# Computed values: change in volume per atom and distance to the site's neighbours of point defects in crystals that contain nitrogen

Each row is one of 9 point defects in crystals that contain nitrogen. The change in volume per atom and distance to the site's neighbours come from calculations with rev-vdW-DF2. The program was CP2K 2026.2.

| crystal | crystal structure | defect | change in volume (%) | mean distance to neighbours (Å) |
|---|---|---|---|---|
| ZrTi3NbN5 | I4mm | 20% S | 13.679 | 2.5757 |
| HfTi2N3 | Immm | 16.7% P | 10.681 | 2.4207 |
| Ta2NbN3 | P-6 | 25% Bi | 5.884 | 2.4278 |
| HfTi4CN4 | R3m | 8.33% Se | 5.416 | 2.4698 |
| In3P2N | P3m1 | S-doped, cell of 24 atoms | 4.437 | 2.6997 |
| Sc2GaN3 | P-3m1 | Zr-doped, cell of 24 atoms | 0.769 | 2.2336 |
| HfN | rock salt | 3.7% Cd | 0.709 | 2.3415 |
| NbWCN | P3m1 | 25% Ta | -0.235 | 2.2314 |
| Lu3Sc2N5 | R-3m | 6.67% O | -0.317 | 2.3802 |

Of all the crystals here, S-doped In3P2N has the largest distance to the site's neighbours: 2.6997 Å. At the other end sits NbWCN with 25% Ta, with 2.2314 Å. Compare the distance to the site's neighbours with the change in volume per atom. In most cases the crystal whose distance to the site's neighbours is larger also has the larger change in volume per atom. S-doped In3P2N and HfTi2N3 with 16.7% P break the pattern. With 2.6997 Å against 2.4207 Å, S-doped In3P2N has the larger distance to the site's neighbours. Its change in volume per atom of 4.437 % is smaller than the 10.681 % of HfTi2N3 with 16.7% P. Likewise, compare Lu3Sc2N5 with 6.67% O with Zr-doped Sc2GaN3. With 2.3802 Å, Lu3Sc2N5 with 6.67% O has the larger distance to the site's neighbours, while Zr-doped Sc2GaN3 has 2.2336 Å. Still, the change in volume per atom of Lu3Sc2N5 with 6.67% O is smaller: -0.317 %, whereas Zr-doped Sc2GaN3 has 0.769 %.